# Computed values of band gap and effective hole mass for crystals of space group P6_3/mmc

Calculations with HSE06 in VASP were carried out for 6 crystals of space group P6_3/mmc. The table gives the resulting band gap and effective hole mass.

```json
[
  {"crystal": "Si", "band gap (eV)": 1.003, "hole mass (mₑ)": 0.26},
  {"crystal": "ScInS2", "band gap (eV)": 0.941, "hole mass (mₑ)": 0.29},
  {"crystal": "LiTaO2", "band gap (eV)": 2.726, "hole mass (mₑ)": 0.63},
  {"crystal": "NaBeBi", "band gap (eV)": 1.287, "hole mass (mₑ)": 0.19},
  {"crystal": "MgWN2", "band gap (eV)": 1.577, "hole mass (mₑ)": 0.36},
  {"crystal": "NaTaO2", "band gap (eV)": 2.334, "hole mass (mₑ)": 0.63}
]
```

Of the crystals in the table, LiTaO2 has the largest band gap (2.726 eV) and ScInS2 the smallest (0.941 eV). Crystals with a larger band gap tend to have a larger effective hole mass as well. Comparing NaBeBi with ScInS2 gives a counterexample. The band gap is larger for NaBeBi (1.287 eV against 0.941 eV), while the effective hole mass is smaller (0.19 mₑ against 0.29 mₑ).